### Volume per atom and density of crystals of space group P-3m1

The table below lists volume per atom and density for 14 crystals of space group P-3m1, calculated with PET-MAD-S 1.6+D3(BJ) in UPET. Unlike the other columns, mean atomic mass follows from the formula alone.

| crystal | mean atomic mass (u) | volume per atom (Å³) | density (g/cm³) |
|---|---|---|---|
| Bi3Te2S | 152.37 | 32.220 | 7.85 |
| GeSn3Se8 | 88.38 | 25.274 | 5.81 |
| Sn2Se3S | 84.40 | 25.231 | 5.55 |
| BeTe | 68.31 | 23.326 | 4.86 |
| HfTiS4 | 59.10 | 20.752 | 4.73 |
| BTe | 69.20 | 20.422 | 5.63 |
| Na3LiS4 | 25.52 | 19.849 | 2.13 |
| BeSe | 43.99 | 18.075 | 4.04 |
| Ca2HN | 23.79 | 15.850 | 2.49 |
| BeS | 20.54 | 15.600 | 2.19 |
| K2GeF6 | 29.42 | 13.649 | 3.58 |
| Sc2InN3 | 41.13 | 11.556 | 5.91 |
| Sc2O3 | 27.58 | 10.897 | 4.20 |
| NiO2 | 30.23 | 9.943 | 5.05 |

Of all entries, Bi3Te2S shows the largest volume per atom and NiO2 the smallest: 32.220 Å³ against 9.943 Å³. Mean atomic mass generally follows volume per atom: crystals whose volume per atom is larger mostly have a higher mean atomic mass. Na3LiS4 and Sc2InN3 run against this tendency. Na3LiS4 has the larger volume per atom, 19.849 Å³ against 11.556 Å³, yet its mean atomic mass is lower: 25.52 u against 41.13 u. The 3 entries that contain tellurium have an average volume per atom of 25.323 Å³, compared with 16.971 Å³ for all other entries.